We calculated the mean nearest-neighbour distance, band gap, surface energy and ionisation energy of 7 films that contain selenium with PBEsol. The calculations were run in SIESTA, and the results are collected in the table below.

```
crystal          crystal structure    film  mean nearest-neighbour distance (Å)  band gap (eV)  surface energy (J/m²)  ionisation energy (eV)
ZnSe(110)              zinc blende  10.1 Å                               2.4308            2.0                   0.50                    5.71
Zn2SeS(11-20)                  R3m   3.9 Å                               2.3032            3.1                   0.46                    5.94
MgCdSe2(11-20)                P3m1   6.5 Å                               2.5728            2.3                   0.45                    6.04
Mg2GeSe3(11-20)              P-3m1   3.9 Å                               2.5541            2.2                   0.42                    5.56
BaSe(001)                rock salt   6.6 Å                               3.1698            2.4                   0.37                    3.90
InCuSeS(11-20)                P3m1   6.0 Å                               2.3895            0.6                   0.37                    5.13
Pb2SeS(11-20)                 R-3m   4.3 Å                               2.7614            1.7                   0.32                    4.77
```

The surface energy and the ionisation energy tend to go together here. Where the surface energy is higher, the ionisation energy is mostly higher as well. Compare ZnSe(110) with MgCdSe2(11-20): the surface energy of ZnSe(110) is higher (0.50 J/m² against 0.45 J/m²), while its ionisation energy is lower (5.71 eV against 6.04 eV). This runs against the tendency. The ionisation energy ranges from 3.90 eV for BaSe(001) to 6.04 eV for MgCdSe2(11-20).